We calculate the mean nearest-neighbour distance and surface energy of 10 films that contain magnesium with SevenNet-0, using SevenNet, and collect the results in the table below.

\begin{tabular}{lrrrr}
\hline
crystal & crystal structure & film & mean nearest-neighbour distance (Å) & surface energy (J/m²) \\
\hline
MgTe(10-10) & wurtzite & 7.9 Å & 2.73 & 0.27 \\
MgZnO2(001) & I4\_1/amd & 4.3 Å & 2.13 & 0.71 \\
Mg2Sn(110) & antifluorite & 9.5 Å & 2.92 & 0.59 \\
Mg3P2(11-20) & P-3m1 & 8.3 Å & 2.57 & 0.80 \\
MgZn3O4(010) & Cm & 8.1 Å & 1.94 & 1.01 \\
Mg2ZnO3(11-20) & P-3m1 & 4.5 Å & 2.04 & 2.06 \\
CaMg2(10-10) & P6\_3/mmc & 5.4 Å & 3.20 & 0.42 \\
MgHgTeSe(11-20) & R3m & 6.7 Å & 2.68 & 0.24 \\
MgScGaO4(11-20) & R3m & 5.0 Å & 1.95 & 1.26 \\
Mg2SbN3(100) & Cmc2\_1 & 15.4 Å & 2.02 & 1.17 \\
\hline
\end{tabular}

- The table shows a tendency for the surface energy to decrease as the mean nearest-neighbour distance increases.
- A comparison of Mg2ZnO3(11-20) and MgZn3O4(010) runs against this tendency. Mg2ZnO3(11-20) has the larger mean nearest-neighbour distance of the two (2.04 Å against 1.94 Å), while its surface energy (2.06 J/m²) is higher than that of MgZn3O4(010) (1.01 J/m²).
- The mean nearest-neighbour distance spans from 1.94 Å for MgZn3O4(010) to 3.20 Å for CaMg2(10-10).